### Band gaps calculated for crystals that contain silicon

The following table reports calculated band gaps for 9 crystals that contain silicon, obtained with HSE06@PBE in GPAW. The structures entering the calculations were taken from an earlier relaxation with PBEsol. The mean atomic mass listed in the table is not a calculated quantity but follows directly from the chemical formula.

| crystal | structure | mean atomic mass (u) | band gap (eV) |
|---|---|---|---|
| SiSnC2 | P-4m2 | 42.7 | 1.93 |
| Si2GeSnO8 | Cmmm | 31.3 | 4.46 |
| Si2Ge3Sn | C222 | 65.5 | 0.79 |
| Mg4SiGe3N8 | P1 | 28.5 | 4.54 |
| Si3Sn | R3 | 50.7 | 0.86 |
| Mg2SiO4 | P-3m1 | 20.1 | 6.60 |
| SiGeS4 | I-4 | 38.2 | 3.42 |
| Si4GeC | P-1 | 32.8 | 1.05 |
| HfSi4GeN8 | P1 | 34.0 | 3.85 |

The band gap ranges from 0.79 eV for Si2Ge3Sn to 6.60 eV for Mg2SiO4. A higher mean atomic mass is, for most of the crystals, accompanied by a smaller band gap. This trend is not without exceptions. SiGeS4 has a higher mean atomic mass than Si4GeC (38.2 u against 32.8 u), yet its band gap is larger (3.42 eV against 1.05 eV). Averaged over the 4 crystals that contain tin, the band gap is 2.01 eV, against 3.89 eV for the others.